For 14 crystals that contain gallium, the Poisson's ratio, longitudinal speed of sound, volume per atom and bulk modulus were calculated with PET-OMat-S using UPET 0.3.1, and the results are collected in the table below.

```
crystal,structure,Poisson's ratio,longitudinal speed of sound (km/s),volume per atom (Å³),bulk modulus (GPa)
Li2GaInO4,C2/m,0.3069,5.5,10.35,101
YSc2GaN4,P1,0.2170,7.3,12.28,141
TaGaC2,P6_3mc,0.3271,5.2,13.58,152
ScGa3In2N6,Cm,0.2968,6.3,13.63,141
NbGaC2,P6_3mc,0.3325,6.2,13.65,146
Mn3GaFe3Bi,P-6m2,0.2357,3.6,13.68,64
Ga2CS,P3m1,0.2331,5.5,16.50,76
La4Ga2N5,C2/m,0.3245,4.6,17.96,90
Y2Ga8Cu,P4/mmm,0.2845,4.1,18.96,65
TiAlGa2P4,Pm,0.3301,5.8,21.38,73
AlGa2TlP4,Pm,0.2555,5.2,22.52,69
AlGaSe3,Cc,0.2491,3.1,26.22,22
Ga2In3As4P,R3m,0.2696,4.2,26.71,52
GaIn3As4,P-43m,0.2753,4.1,28.14,51
```

Crystals with a higher bulk modulus tend, on the whole, to have a smaller volume per atom. An exception is NbGaC2 compared with Li2GaInO4: although the bulk modulus of NbGaC2 is higher (146 GPa against 101 GPa), its volume per atom is larger (13.65 Å³ against 10.35 Å³). The comparison of TiAlGa2P4 with Mn3GaFe3Bi gives a further counter-example. The bulk modulus of TiAlGa2P4 is higher (73 GPa versus 64 GPa), yet its volume per atom is larger, at 21.38 Å³ as opposed to 13.68 Å³. In terms of volume per atom, GaIn3As4 (28.14 Å³) and Li2GaInO4 (10.35 Å³) mark the two ends of the range. The 3 crystals that contain phosphorus have a mean volume per atom of 23.54 Å³, against 16.81 Å³ for the rest.